## Formation energy and density for a set of crystals that contain zirconium

We computed the formation energy and density of 17 crystals that contain zirconium with AM05 in SIESTA. The values are listed below. No calculation is needed for the mean atomic mass, which follows from the formula.

```
crystal	mean atomic mass (u)	formation energy (eV/atom)	density (g/cm³)
Sr2ZrNbS2O4 (I4/m)	48.75	-2.5675	4.9
ZrTi2V2N5 (Immm)	35.89	-1.7015	6.2
ZrTi2Ta2N5 (Immm)	61.89	-1.7150	9.9
ZrO2 (fluorite)	41.07	-3.4745	6.3
ZrHfTiSiO8 (I-4)	39.47	-3.3584	6.4
Ba2ZrTiO6 (P4mm)	50.97	-3.3520	6.1
Zr2SiGeO8 (I-4)	34.26	-2.8314	5.6
ZrHfO4 (P2_1)	55.62	-3.5450	8.3
ZrHfO4 (P-4m2)	55.62	-3.5295	8.4
ZrHf5N6 (C2/m)	88.98	-2.0459	12.9
NaZr2BiO6 (Fm-3m)	51.04	-2.4666	6.1
Sr2ZrSnO6 (P4/mmm)	48.12	-2.7992	5.7
ZrTiNbN3 (P3m1)	45.67	-1.7890	7.2
ZrSiGe2O8 (Pmmm)	32.71	-2.1505	5.3
Mg2ZrGeO6 (R3)	30.85	-2.5836	4.8
ZrHf2SiO8 (Pmmm)	50.36	-3.1335	7.3
ZrTiH2 (Pmmm)	35.28	-0.4497	5.2
```

In most cases, a higher density goes together with a higher mean atomic mass. A comparison of ZrTi2V2N5 with Sr2ZrNbS2O4 runs against this tendency: ZrTi2V2N5 has a higher density (6.2 g/cm³ against 4.9 g/cm³), and yet its mean atomic mass, 35.89 u, is lower than the 48.75 u of Sr2ZrNbS2O4. Its heavier atoms would make Sr2ZrNbS2O4 denser, but its volume per atom of 16.51 Å³, against 9.56 Å³ for ZrTi2V2N5, more than offsets this. Density is mean atomic mass divided by volume per atom, which explains the result completely.